Computed values for hafnium interstitials: maximum shift of a host atom and defect formation energy

This table gives calculated values of the maximum shift of a host atom and defect formation energy for 13 hafnium interstitials. The calculations were carried out with PET-OMat-S in UPET.

| crystal | crystal structure | defect | max. shift of a host atom (Å) | defect formation energy (eV) |
|---|---|---|---|---|
| ZrHfCN | R3m | Hf interstitial, cell of 29 atoms | 0.52 | 10.90 |
| ZrHf4C5 | C2/m | Hf interstitial, cell of 31 atoms | 0.51 | 9.99 |
| HfH2 | I4/mmm | Hf interstitial, cell of 25 atoms | 1.08 | 9.97 |
| ZrHfC2 | R-3m | Hf interstitial, cell of 29 atoms | 0.46 | 9.71 |
| Zr4HfC2N3 | R-3m | Hf interstitial, cell of 31 atoms | 0.65 | 8.69 |
| HfPtSi | Pnma | Hf interstitial, cell of 25 atoms | 2.07 | 7.87 |
| Ba2ZrHfO6 | Fm-3m | Hf interstitial, cell of 41 atoms | 0.60 | 7.63 |
| HfGe2 | Cmcm | Hf interstitial, cell of 31 atoms | 0.52 | 4.95 |
| Hf | fcc | Hf interstitial, cell of 28 atoms | 1.26 | 3.86 |
| HfAgGe | I4/mmm | Hf interstitial, cell of 31 atoms | 3.44 | 3.08 |
| YZr2Hf | P3m1 | Hf interstitial, cell of 49 atoms | 2.34 | 2.77 |
| Hf2TiNiSi8 | Pm | Hf interstitial, cell of 25 atoms | 1.35 | 2.08 |
| HfPtBi | I4mm | Hf interstitial, cell of 28 atoms | 1.64 | 1.49 |

Of all the entries, the Hf interstitial in ZrHfC2 shows the smallest maximum shift of a host atom and the Hf interstitial in HfAgGe the largest, with values of 0.46 Å and 3.44 Å respectively. A higher defect formation energy usually goes together with a smaller maximum shift of a host atom in this table. A case that does not fit is that of the Hf interstitial in HfH2 and the Hf interstitial in HfGe2. The defect formation energy is 9.97 eV for the Hf interstitial in HfH2 and 4.95 eV for the Hf interstitial in HfGe2, and the maximum shift of a host atom is 1.08 Å and 0.52 Å, so the crystal with the higher defect formation energy here has the larger maximum shift of a host atom. All defects considered here are neutral. Their energies are given for atoms exchanged with the pure elements.